### Data set of crystals that contain barium: band gaps

The band gaps listed here for 13 crystals that contain barium are calculated values. We obtained them with WC in Elk. The crystal structures were relaxed beforehand with a different method, PBEsol. Keep in mind that the mean atomic mass is fixed by the formula alone and is not a calculated result.

```
crystal,structure,mean atomic mass (u),band gap (eV)
BaLiP,P-6m2,58.41,0.602
BaTiO3,cubic perovskite,46.64,1.801
Ba2CaPbO,P4/mmm,107.59,0.000
BaNaF3,cubic perovskite,43.46,6.125
BaZr2PbO6,Amm2,62.30,3.430
Ba2TiSnO6,Fm-3m,53.72,2.901
Ba2PCl,R-3m,85.27,1.038
BaLiAs,P-6m2,73.06,0.522
Ba3PbO,Pm-3m,127.04,0.000
BaZr2SnO6,Amm2,53.45,3.093
BaTi2Sb2S,P4/mmm,84.77,0.000
BaS,rock salt,84.70,2.042
BaO,rock salt,76.66,1.842
```

As a rule, the band gap is smaller where the mean atomic mass is higher. This is a tendency, not a strict law. BaZr2PbO6 and BaTiO3 are an example where the tendency fails: the mean atomic mass of BaZr2PbO6 is higher (62.30 u against 46.64 u), and still its band gap, 3.430 eV, is larger than the 1.801 eV found for BaTiO3. These results do not establish that every crystal in the set can be made, and some of them exist only on paper.